A comparison of band gap, elastic constant C12 and Young's modulus across crystals of space group P3m1

Calculations with optB88-vdW, performed in SIESTA 5.4.2, provide the band gap, elastic constant C12 and Young's modulus of the 11 crystals of space group P3m1 gathered in the following table.

\begin{tabular}{lrrr}
\hline
crystal & band gap (eV) & C12 (GPa) & Young's modulus (GPa) \\
\hline
YScAlN3 & 0.421 & 121.40 & 293.1 \\
ScAlInN3 & 1.677 & 120.93 & 294.9 \\
YAlN2 & 2.025 & 81.03 & 109.4 \\
ZnBeS2 & 3.218 & 50.32 & 98.1 \\
CdHgS2 & 0.264 & 48.75 & 35.9 \\
Zn6Te2Se3S & 0.376 & 48.42 & 61.9 \\
ZnBeTeSe & 1.505 & 35.96 & 79.0 \\
In2SbP & 0.000 & 33.48 & 53.5 \\
ZrSeS & 0.600 & 26.65 & 61.5 \\
HfSeS & 0.724 & 26.10 & 65.1 \\
Ga3InSe2S2 & 0.655 & 23.64 & 43.1 \\
\hline
\end{tabular}

Among these crystals, YScAlN3 has the highest elastic constant C12, at 121.40 GPa, while Ga3InSe2S2 has the lowest, at 23.64 GPa. In most cases, a crystal with a higher elastic constant C12 than another also has a higher Young's modulus. Not every pair follows this pattern. Although CdHgS2 has a higher elastic constant C12 than HfSeS, 48.75 GPa versus 26.10 GPa, its Young's modulus of 35.9 GPa is lower than that of HfSeS, which is 65.1 GPa.